The table lists the minimum optical phonon frequency, elastic constant C44 and mean nearest-neighbour distance of 13 crystals that contain hafnium, calculated with PET-OMat-S in UPET.

| crystal | structure | min. optical phonon at Γ (cm⁻¹) | C44 (GPa) | mean nearest-neighbour distance (Å) |
|---|---|---|---|---|
| BaHfAl2O6 | P4/mmm | -226 | 131.59 | 2.01 |
| HfWN2 | P-6 | 137 | 162.57 | 2.08 |
| HfNbAl3C4 | P-6m2 | 57 | 156.87 | 2.08 |
| HfTi3WC5 | R3m | 82 | 191.40 | 2.19 |
| HfNb3N4 | R-3m | -31 | 160.46 | 2.23 |
| HfN | NiAs type | 121 | 118.67 | 2.30 |
| HfTiRu4Si4 | P4/mmm | 51 | 42.15 | 2.48 |
| HfNiGe | half-Heusler | 191 | 85.42 | 2.53 |
| HfNiSn | half-Heusler | 167 | 70.87 | 2.64 |
| HfGe5Pb4 | I-4 | 29 | 14.43 | 2.73 |
| HfRh3 | Cu3Au type | 125 | 143.37 | 2.78 |
| Hf6Ga2W | P-62m | 55 | 69.07 | 2.83 |
| Rb2HfCdTe4 | P-6m2 | 20 | 6.12 | 2.99 |

A larger mean nearest-neighbour distance tends to come with a lower elastic constant C44. HfRh3 and HfTiRu4Si4 go against this. HfRh3 has the larger mean nearest-neighbour distance (2.78 Å against 2.48 Å), yet its elastic constant C44, 143.37 GPa, is higher than that of HfTiRu4Si4, 42.15 GPa. HfTi3WC5 and BaHfAl2O6 also run against the trend. The mean nearest-neighbour distance of HfTi3WC5 is larger (2.19 Å against 2.01 Å), but the elastic constant C44 of HfTi3WC5, 191.40 GPa, is higher than the 131.59 GPa found for BaHfAl2O6. At 2.99 Å, the mean nearest-neighbour distance of Rb2HfCdTe4 is the largest in the table. At 2.01 Å, that of BaHfAl2O6 is the smallest. In the table, a negative phonon frequency stands for an imaginary one. Such a mode shows that the structure is unstable as given.